# A comparison of formation energy and lattice parameter a across crystals of space group P-4m2 that contain fluorine

Calculations with PBE in Quantum ESPRESSO 7.5 provide the formation energy and lattice parameter a of the 11 crystals of space group P-4m2 that contain fluorine shown in the table below.

```
crystal,formation energy (eV/atom),a (Å)
V2HF,-0.580,2.84
Cr2HF,-0.206,2.86
Cu2NF,-0.145,2.94
Zr2HF,-1.184,3.27
LuVN2F2,-1.941,3.53
LuNbN2F2,-2.224,3.63
LuSbN2F2,-1.582,3.66
Al3Cu3N2F6,-1.622,3.95
Ba2Ti2N3F3,-2.184,4.08
Ba2Hf2N3F3,-2.294,4.25
Ba2Zr2N3F3,-2.262,4.27
```

A higher formation energy is, for the most part, accompanied by a smaller lattice parameter a. Cu2NF departs from this tendency. Its formation energy is higher than that of V2HF (-0.145 eV/atom against -0.580 eV/atom), yet its lattice parameter a is larger (2.94 Å against 2.84 Å). Of the crystals in the table, 3 contain barium. Their mean lattice parameter a is 4.20 Å, while that of the remaining crystals is 3.33 Å.